Calculated band gaps of crystals that contain tin

Using HSE06 as implemented in VASP 6.6.1, the band gaps were computed for 12 crystals that contain tin. The table summarizes these values. All structures had first been relaxed using PBEsol, and these calculations start from the relaxed geometries. While the other quantities were calculated, the mean atomic mass is obtained simply from the formula.

| crystal | structure | mean atomic mass (u) | band gap (eV) |
|---|---|---|---|
| Ge5Sn3 | Pm | 89.9 | 0.00 |
| SnS | NiAs type | 75.4 | 0.00 |
| CdSnBiP | R3m | 117.8 | 0.25 |
| Ca3SnO | Pm-3m | 51.0 | 0.33 |
| Si2Ge3Sn | C222 | 65.5 | 0.87 |
| Cs2SnPbBrCl5 | P4/mmm | 84.9 | 1.45 |
| Zn2Cd2GeSn3O12 | R3 | 48.8 | 3.03 |
| TiSn3O8 | I-42m | 44.3 | 3.37 |
| SrSnO3 | I4/mcm | 50.9 | 3.42 |
| Li8GeSnO8 | Amm2 | 20.8 | 5.01 |
| Si2SnO6 | C222 | 30.1 | 5.13 |
| Si3SnO8 | C2 | 27.6 | 5.41 |

Crystals with a higher mean atomic mass tend to have a smaller band gap, although the relation is not strict. A case that does not fit is that of Cs2SnPbBrCl5 and Ca3SnO. The mean atomic mass is 84.9 u for Cs2SnPbBrCl5 and 51.0 u for Ca3SnO, and the band gap is 1.45 eV and 0.33 eV, so the crystal with the higher mean atomic mass here has the larger band gap. If the table is divided into the 7 crystals that contain oxygen and the others, the mean band gap of the two groups is 3.67 eV and 0.51 eV respectively.

Calculations of this kind do not show whether all of these crystals can be made, and some of them exist only on paper.